With PBE in VASP 6.6.1, we calculate the mean nearest-neighbour distance and ionisation energy of 7 films that contain cadmium and list them below.

```
crystal,crystal structure,film,mean nearest-neighbour distance (Å),ionisation energy (eV)
MgCdO2(110),P4/mmm,9.2 Å,2.1949,4.3
CdSnSb2(11-20),R3m,9.4 Å,2.8168,4.5
Mg2ZnCdO4(11-20),R3m,6.2 Å,2.0037,5.2
Cd5Te3Se2(110),–,"12 Å, Se at the surface",2.7443,5.4
CdHgAsI(11-20),R3m,6.9 Å,2.6187,5.5
MgCdTe2(11-20),P3m1,7.0 Å,2.7809,5.6
CdS(10-10),wurtzite,10.9 Å,2.5088,6.0
```

We find the largest mean nearest-neighbour distance for CdSnSb2(11-20), at 2.8168 Å, and the smallest mean nearest-neighbour distance for Mg2ZnCdO4(11-20), at 2.0037 Å. The mean nearest-neighbour distance does not follow the ionisation energy in any clear way across these crystals.